Crystals of space group R-3m: calculated volume per atom and lattice parameter c

This table collects our HSE03 results for the volume per atom and lattice parameter c of 7 crystals of space group R-3m. We run all calculations in the unnamed plane-wave code.

```
crystal  volume per atom (Å³)    c (Å)
Zn2InN                  15.49  20.9829
InCd2N                  19.11  22.2453
Mg2InN                  17.13  22.9512
CuAuSn                  19.39  20.4039
InCuSn                  21.86  22.1408
CuAgSn                  19.68  20.4168
InCu2N                  13.92  18.9001
```

The lattice parameter c is largest for Mg2InN, at 22.9512 Å, and smallest for InCu2N, at 18.9001 Å. No clear tendency connects lattice parameter c and volume per atom in the table.